For 15 sheets that contain selenium the ionisation energy, energy above the bulk, electron affinity and mean nearest-neighbour distance were computed with rev-vdW-DF2, using Quantum ESPRESSO, and the results are listed below.

```
crystal,form,ionisation energy (eV),energy above the bulk (J/m²),electron affinity (eV),mean nearest-neighbour distance (Å)
ZrSn2Se6,single layer,6.027,0.3,5.81,2.71
Zr2HfTiSe8,single layer,5.564,0.3,5.47,2.63
Sn2SeS3,single layer,6.416,0.3,5.47,2.61
ZrSeS,single layer,6.054,0.3,5.39,2.61
ZrSe2,single layer,5.752,0.3,5.31,2.69
ZrHf3Se8,2 layers,5.713,0.3,5.26,2.68
Sc2Ge2Se5,single layer,6.067,0.3,5.09,2.72
PtSn3Se8,single layer,5.955,0.3,5.07,2.62
Hf3Te2Se2S2,single layer,5.063,0.2,5.05,2.65
Ge2Sb2Se5,single layer,5.479,0.3,4.86,2.81
PtSe2,single layer,5.853,0.4,4.57,2.52
GaSe,3 layers,5.507,0.3,4.40,2.46
MoSe2,3 layers,5.293,0.4,4.26,2.54
Ge4TeSe3,single layer,4.613,0.4,3.59,2.56
SnSe,single layer,4.494,0.5,3.54,2.73
```

At the top end of the ionisation energy column sits Sn2SeS3 with 6.416 eV. At the bottom end sits SnSe with 4.494 eV. Crystals with a higher ionisation energy tend to have a larger electron affinity as well, though this is a tendency rather than a strict rule. The trend does not hold everywhere. Sc2Ge2Se5 has a higher ionisation energy than Zr2HfTiSe8 (6.067 eV vs. 5.564 eV), and still its electron affinity (5.09 eV) is smaller than that of Zr2HfTiSe8 (5.47 eV).